Crystals of space group Cm, calculated band gaps

The band gaps given here for 18 crystals of space group Cm were calculated, with RPBE as the method and GPAW as the code. All structures were first relaxed with PBE and then used as they were. No calculation was needed for the mean atomic mass, which is given by the formula. A band gap from RPBE is usually smaller than the measured one.

```
crystal,mean atomic mass (u),band gap (eV)
MgZnH3F,19,1.967
Mg2Zn2HF7,26,4.801
ZrSi2SnO8,33,3.530
AlGa2InO6,38,2.146
ZrSiSn2O8,40,3.038
Si2Ge,43,0.660
Al2NiCu,44,0.000
Ti3Mo5CN7,46,0.000
MnZnS2,46,1.382
GaInO3,47,1.139
AlGa2InS6,47,1.315
AlGaCd3SnO8,49,0.735
Ga3As2P,65,0.732
Mn2TeS,67,0.000
AlGaIn4As3P3,73,0.220
AlGa2InSe6,76,0.820
Al2CuPt,78,0.000
Pt8Si7Ge,114,0.000
```

As a rule, the mean atomic mass tends to be lower where the band gap is larger. Compare AlGa2InSe6 and Al2NiCu: AlGa2InSe6 has a larger band gap, 0.820 eV against 0.000 eV, and still its mean atomic mass of 76 u is higher than the 44 u of Al2NiCu. Down one group (AlGa2InO6 2.146 eV, AlGa2InS6 1.315 eV, AlGa2InSe6 0.820 eV), the band gap decreases without exception.